Computed density and volume per atom of selected crystals that contain sulfur

We computed the density and volume per atom of 17 crystals that contain sulfur with revPBE+D4 in VASP. The values are listed below. The column with the mean atomic mass contains no calculated values. These follow from the formula of each crystal.

```
crystal    structure  density (g/cm³)  mean atomic mass (u)  volume per atom (Å³)
PtS2       CdI2 type             8.70                  86.4                  16.5
MgS        rock salt             2.75                  28.2                  17.0
MoS2           P-3m1             5.42                  53.4                  16.3
Li2FeS2        P-3m1             3.03                  26.8                  14.7
ZnS      zinc blende             4.20                  48.7                  19.3
PbS          WC type             7.55                 119.6                  26.3
PbS        rock salt             7.58                 119.6                  26.2
BaS        rock salt             4.24                  84.7                  33.1
TaS2       CdI2 type             7.35                  81.7                  18.5
ZnS           P6_3mc             4.20                  48.7                  19.3
CdS         wurtzite             4.77                  72.2                  25.1
CdS      zinc blende             4.78                  72.2                  25.1
BeS      zinc blende             2.47                  20.5                  13.8
WS2         P6_3/mmc             8.14                  82.7                  16.9
MnS      zinc blende             4.93                  43.5                  14.7
MoS2        P6_3/mmc             5.28                  53.4                  16.8
PbS             Cmcm             7.80                 119.6                  25.5
```

In most cases, a higher mean atomic mass goes together with a higher density. BaS is an exception to this trend: its mean atomic mass is higher than that of MoS2 (P-3m1) (84.7 u against 53.4 u), yet its density is lower (4.24 g/cm³ against 5.42 g/cm³). The atoms of BaS are heavier on average, yet it is less dense than MoS2 (P-3m1). They occupy more space (33.1 Å³ against 16.3 Å³ per atom), and density is mean atomic mass over volume per atom.